## Calculated maximum atomic spin moment and density of states near the Fermi level of point defects in crystals that contain aluminium

The table below summarises the maximum atomic spin moment and density of states near the Fermi level of 9 point defects in crystals that contain aluminium. All values were obtained from r2SCAN calculations performed in the unnamed code.

```
crystal	crystal structure	defect	max. spin moment of an atom (μB)	DOS within 0.4 eV of the Fermi level (states/eV per atom)
Al3FeCo4	Im-3m	Mo-doped, cell of 32 atoms	2.9	0.329
Al2Fe6C	P4/mmm	Mo-doped, cell of 36 atoms	2.7	0.634
MnAlGe	P4/nmm	Ni-doped, cell of 24 atoms	2.6	0.400
Mn3Al10	P6_3/mmc	Co-doped, cell of 26 atoms	2.2	0.380
AlCu3Pt4	I4/mmm	Co-doped, cell of 32 atoms	2.0	0.402
Sc9Al3O2	P-3m1	16.7% Co	1.9	0.706
NbAlCo2	Heusler	Ga-doped, cell of 32 atoms	1.2	0.247
AlRu	CsCl type	Ir-doped, cell of 32 atoms	1.1	0.726
Al6Co3NiRu2	Pmmm	C interstitial, cell of 25 atoms	0.8	0.310
```

Of the crystals considered, Ir-doped AlRu has the highest density of states near the Fermi level, at 0.726 states/eV per atom, whereas Ga-doped NbAlCo2 has the lowest, at 0.247 states/eV per atom. Within this set, the density of states near the Fermi level shows no evident dependence on the maximum atomic spin moment. The 3 crystals that contain cobalt have a mean density of states near the Fermi level of 0.295 states/eV per atom, compared with 0.541 states/eV per atom for the remainder.